The defect formation energy and density of states near the Fermi level of chlorine vacancies in crystals that contain chlorine

Listed below are 6 chlorine vacancies in crystals that contain chlorine together with their defect formation energy and density of states near the Fermi level, as calculated in VASP 6.6.1 at the PBEsol level.

<table>
<tr><th>crystal</th><th>crystal structure</th><th>defect</th><th>defect formation energy (eV)</th><th>DOS within 0.4 eV of the Fermi level (states/eV per atom)</th></tr>
<tr><td>ScCu2N2Cl</td><td>P-6m2</td><td>Cl vacancy, cell of 23 atoms</td><td>1.13</td><td>0.76</td></tr>
<tr><td>La2CCl</td><td>R-3m</td><td>Cl vacancy, cell of 27 atoms</td><td>4.31</td><td>0.47</td></tr>
<tr><td>In2Pd3PCl</td><td>R3m</td><td>Cl vacancy, cell of 27 atoms</td><td>1.73</td><td>0.43</td></tr>
<tr><td>Sc4CCl4O</td><td>–</td><td>Cl vacancy (site 1 of 2), sheet, cell of 19 atoms</td><td>4.04</td><td>0.37</td></tr>
<tr><td>PbHCl</td><td>P6_3/mmc</td><td>Cl vacancy, cell of 23 atoms</td><td>2.91</td><td>0.16</td></tr>
<tr><td>Cs2HgGeCl6</td><td>Amm2</td><td>Cl vacancy (next to 1 Ge and 1 Hg), cell of 29 atoms</td><td>1.55</td><td>0.06</td></tr>
</table>

Sorting the crystals by density of states near the Fermi level does not bring any clear order to the defect formation energy. Of the crystals listed, the Cl vacancy in La2CCl has the highest defect formation energy (4.31 eV) and the Cl vacancy in ScCu2N2Cl the lowest (1.13 eV).

The energies below are for neutral defects, where atoms are exchanged with the pure elements.